Computed density, band gap and effective electron mass of crystals that contain hydrogen

I calculated the density, band gap and effective electron mass of 10 crystals that contain hydrogen with r2SCAN in GPAW. The results are in the table.

| crystal | structure | density (g/cm³) | band gap (eV) | electron mass (mₑ) |
|---|---|---|---|---|
| IrHS2 | R3m | 6.46 | 1.63 | 0.49 |
| Zn2FeH6 | Fm-3m | 5.33 | 2.60 | 0.78 |
| Cs2GeH6 | Fm-3m | 3.59 | 1.97 | 0.42 |
| CsKH2F4 | I422 | 3.17 | 7.29 | 0.54 |
| CsRbH2 | P4/mmm | 3.05 | 2.49 | 0.49 |
| RbH | rock salt | 2.66 | 3.32 | 0.48 |
| KNaPdH4 | I-4m2 | 2.59 | 2.68 | 0.64 |
| NaHO | Cmcm | 2.10 | 3.69 | 0.51 |
| MgCdB4H16 | Cmm2 | 1.66 | 5.08 | 0.58 |
| Na3LiH4 | Pm-3m | 1.33 | 4.10 | 0.62 |

The band gap and the density mostly run opposite: where the band gap is larger, the density tends to be lower. CsKH2F4 and KNaPdH4 go against this. The band gap of CsKH2F4 is larger (7.29 eV against 2.68 eV), but its density is higher (3.17 g/cm³ against 2.59 g/cm³).

These results say nothing about whether every crystal here can be made, and some exist only on paper.